Below are calculated work function, surface energy and mean nearest-neighbour distance for 11 films with (111) faces. The calculations used PBE and ran in VASP.

\begin{tabular}{lrrrrr}
\hline
crystal & crystal structure & film & work function (eV) & surface energy (J/m²) & mean nearest-neighbour distance (Å) \\
\hline
W(111) & bcc & 7.3 Å & 4.31 & 3.7 & 2.5897 \\
Co(111) & fcc & 4.1 Å & 4.97 & 2.0 & 2.3915 \\
NiCu2(111) & fluorite & 12.7 Å & 4.98 & 1.0 & 2.3476 \\
MnNi3(111) & Cu3Au type & 6.2 Å & 4.76 & 2.0 & 2.4913 \\
NbZn3(111) & Cu3Au type & 6.8 Å & 4.09 & 1.8 & 2.7187 \\
CeSn3(111) & Cu3Au type & 5.4 Å & 3.62 & 0.7 & 3.1867 \\
Ni(111) & fcc & 22.3 Å & 5.04 & 1.9 & 2.4791 \\
AuBi2(111) & fluorite & 12.3 Å & 4.00 & 0.4 & 3.0521 \\
Al2Pd(111) & antifluorite & 17.2 Å & 4.07 & 1.1 & 2.5418 \\
Ag3Pd(111) & Cu3Au type & 4.7 Å & 4.75 & 0.9 & 2.7922 \\
Mo(111) & bcc & 12.8 Å & 3.98 & 3.1 & 2.6224 \\
\hline
\end{tabular}

There is a clear trend. A larger mean nearest-neighbour distance tends to come with a smaller work function. A few crystals may break it. The tendency does not hold for Ag3Pd(111) and Al2Pd(111). With 2.7922 Å against 2.5418 Å, Ag3Pd(111) has the larger mean nearest-neighbour distance, but with 4.75 eV against 4.07 eV, its work function is larger. At the top for mean nearest-neighbour distance stands CeSn3(111), with 3.1867 Å. At the bottom stands NiCu2(111), with 2.3476 Å.